Refractive index, longitudinal speed of sound and bulk modulus for a set of crystals that contain oxygen

Below are the refractive index, longitudinal speed of sound and bulk modulus of 15 crystals that contain oxygen. All values were calculated with PBEsol, using the unnamed code.

| crystal | structure | long-wavelength refractive index | longitudinal speed of sound (km/s) | bulk modulus (GPa) |
|---|---|---|---|---|
| Cs3KTl4O4 | P1 | 2.28 | 2.2 | 19.8 |
| ScInW2O8 | P-3m1 | 1.91 | 3.4 | 37.1 |
| Nb2O5 | Pbam | 2.10 | 3.6 | 21.0 |
| Lu4SO5 | C2 | 2.20 | 4.4 | 115.3 |
| BaMgSO | Cmcm | 2.14 | 4.9 | 59.8 |
| NaTaO3 | R3c | 2.27 | 5.7 | 136.7 |
| SrZn2O3 | Immm | 2.16 | 5.8 | 130.5 |
| HfSnO3 | cubic perovskite | 2.77 | 5.9 | 176.8 |
| MgHfO3 | R-3 | 2.00 | 6.0 | 155.1 |
| MgNb2O6 | C2/m | 2.11 | 6.2 | 111.8 |
| Zn4SiSnO8 | F-43m | 2.15 | 6.3 | 175.6 |
| Ti3GeN4O2 | P1 | 2.35 | 6.4 | 90.8 |
| K2TaSbO6 | Fm-3m | 2.14 | 7.4 | 182.2 |
| SrTiO3 | I4/mcm | 2.52 | 7.8 | 182.4 |
| Si3SnO8 | Immm | 1.94 | 9.4 | 255.2 |

The highest refractive index belongs to HfSnO3 (2.77), the lowest refractive index to ScInW2O8 (1.91). No clear connection between the refractive index and the bulk modulus can be seen here. With refractive index values of 2.28 and 2.27, Cs3KTl4O4 and NaTaO3 are nearly alike in this respect, yet their bulk modulus is 19.8 GPa and 136.7 GPa, respectively.

Calculations of this kind do not show whether all of these crystals can be made. Some of them exist only on paper.